Computed density and volume per atom of elemental crystals

Using the unnamed code with PBE, we calculated the density and volume per atom of 11 elemental crystals, and the results are collected in the table.

```
crystal  structure  density (g/cm³)  volume per atom (Å³)
Te          P4/nmm             5.17                  41.0
Y              hcp             4.49                  32.9
Ge           Fd-3m             5.96                  20.2
C           P4_322             3.38                   5.9
Ga           Pm-3n             5.96                  19.4
Cr            R-3m             7.24                  11.9
Mg           Pm-3m             1.46                  27.6
Ti         diamond             3.47                  22.9
B           P6_422             2.54                   7.1
Nb             bcc             8.51                  18.1
Ge             bcc             6.29                  19.2
```

No clear relation between volume per atom and density appears in this table. To obtain density in g/cm³, divide the mean atomic mass in u by the volume per atom in Å³ and multiply by 1.6605. At 8.51 g/cm³, the density of Nb is the highest listed. Mg sits at the other end with 1.46 g/cm³.